The following table gives the calculated minimum direct gap, mean nearest-neighbour distance and ionisation energy of 10 films that contain oxygen. The calculations were carried out with PBEsol in the unnamed plane-wave code.

| crystal | crystal structure | film | minimum direct gap (eV) | mean nearest-neighbour distance (Å) | ionisation energy (eV) |
|---|---|---|---|---|---|
| ZrO2(101) | – | 15 Å, O at the surface | 3.753 | 2.0700 | 6.8 |
| TiWO4(100) | Imm2 | 4.0 Å | 0.535 | 1.8533 | 4.5 |
| GaCuO2(11-20) | R-3m | 8.9 Å | 0.707 | 1.8601 | 4.8 |
| ZrTiO4(001) | P2/c | 7.6 Å | 2.478 | 1.9215 | 6.2 |
| Li2O(001) | Pnma | 11.7 Å | 2.746 | 1.9007 | 3.8 |
| CuScO2(11-20) | P6_3/mmc | 6.4 Å | 2.308 | 1.8545 | 4.4 |
| Ca3CdO4(110) | P4/mmm | 9.5 Å | 2.218 | 2.3244 | 4.2 |
| MgPbO3(11-20) | R3c | 8.1 Å | 0.920 | 2.0577 | 6.9 |
| CdO(10-10) | wurtzite | 6.3 Å | 0.616 | 2.0998 | 5.9 |
| BaNiO3(11-20) | P6_3mc | 5.6 Å | 1.011 | 1.9978 | 4.4 |

The values of the ionisation energy extend from 3.8 eV, obtained for Li2O(001), up to 6.9 eV, obtained for MgPbO3(11-20). No clear relation between the ionisation energy and the mean nearest-neighbour distance can be discerned in this table.